Maximum atomic spin moment and maximum gap near the Fermi level of germanium-doped crystals that contain nitrogen

The following table collects calculated values of the maximum atomic spin moment and maximum gap near the Fermi level for 9 germanium-doped crystals that contain nitrogen. Each value was obtained with PBEsol, as implemented in the unnamed plane-wave code.

```
crystal   crystal structure                                                                defect  max. spin moment of an atom (μB)  max. gap near the Fermi level (eV)
Ca2NCl                 R-3m                                            Ge-doped, cell of 28 atoms                              0.28                                1.05
MgSiN2               Pna2_1                                            Ge-doped, cell of 32 atoms                              0.22                                1.86
Li2PNO2              Cmc2_1                                            Ge-doped, cell of 36 atoms                              0.20                                5.19
NaNO3                  R-3c                                            Ge-doped, cell of 30 atoms                              0.17                                3.05
AlN                wurtzite  Ge-doped, +2.4% biaxial strain in the (0001) plane, cell of 48 atoms                              0.16                                1.77
Mg3BN3               P4/mmm                                            Ge-doped, cell of 56 atoms                              0.13                                0.63
Mg2InPN4             Pmn2_1                                            Ge-doped, cell of 64 atoms                              0.10                                1.50
MgCN2                  R-3m                                            Ge-doped, cell of 64 atoms                              0.09                                1.97
Y2C3N6                 C2/m                                            Ge-doped, cell of 33 atoms                              0.08                                2.52
```

The maximum atomic spin moment ranges from 0.08 μB for Ge-doped Y2C3N6 to 0.28 μB for Ge-doped Ca2NCl. No clear trend connects the maximum atomic spin moment with the maximum gap near the Fermi level here.